Crystals that contain bismuth: band gaps

The band gaps of 7 crystals that contain bismuth were computed with HSE06 in VASP. The table collects the results. Before these calculations, the structures were relaxed with PBE. The mean atomic mass follows directly from the formula and was not calculated.

<table>
<tr><th>crystal</th><th>band gap (eV)</th><th>mean atomic mass (u)</th></tr>
<tr><td>TaPb2BiS6 (C2/m)</td><td>1.0</td><td>100</td></tr>
<tr><td>K2AgBi (Cmcm)</td><td>1.2</td><td>99</td></tr>
<tr><td>Cs3KAg2Bi2 (Pm)</td><td>1.2</td><td>134</td></tr>
<tr><td>Zr2Co2BiSb (P-4m2)</td><td>1.4</td><td>105</td></tr>
<tr><td>KSn2BiO6 (Amm2)</td><td>2.5</td><td>58</td></tr>
<tr><td>Y2BiSbO7 (Imma)</td><td>3.9</td><td>56</td></tr>
<tr><td>Al3BiO6 (R3)</td><td>3.9</td><td>39</td></tr>
</table>

The 3 crystals that contain oxygen have a mean band gap of 3.4 eV. The others have a mean of 1.2 eV. Crystals with a higher mean atomic mass mostly have a smaller band gap. An exception is Cs3KAg2Bi2. Its mean atomic mass is higher than that of TaPb2BiS6 (134 u against 100 u), but its band gap is larger: 1.2 eV against 1.0 eV.